### A table of band gaps for crystals that contain oxygen

This table summarizes band gaps of 15 crystals that contain oxygen, as computed at the RPBE level with VASP. Before the present calculations, each structure was relaxed with PBEsol. The formula alone determines the mean atomic mass listed in the table.

| crystal | mean atomic mass (u) | band gap (eV) |
|---|---|---|
| ZrHfO4 (I4_1/a) | 56 | 4.36 |
| HfO2 (P2_1/c) | 70 | 4.13 |
| SiGe2SnO8 (P1) | 35 | 3.15 |
| Sr2TiSnO6 (I4/m) | 44 | 3.11 |
| CeO2 (fluorite) | 57 | 1.98 |
| TiO2 (P4_2/mnm) | 27 | 1.86 |
| Sc2Zr2O7 (Fd-3m) | 35 | 1.85 |
| SiGeSn2O8 (Cmmm) | 39 | 1.57 |
| WMoO6 (P4cc) | 47 | 0.84 |
| La2VAlO6 (P4/mmm) | 45 | 0.00 |
| TaVO4 (I4_1md) | 49 | 0.00 |
| CrSb2O6 (P-31m) | 44 | 0.00 |
| FeRuBi2O6 (R3) | 67 | 0.00 |
| Ti3AlO6 (R3) | 27 | 0.00 |
| NbPO4 (Cmmm) | 31 | 0.00 |

Within this table, band gap gives little indication of mean atomic mass.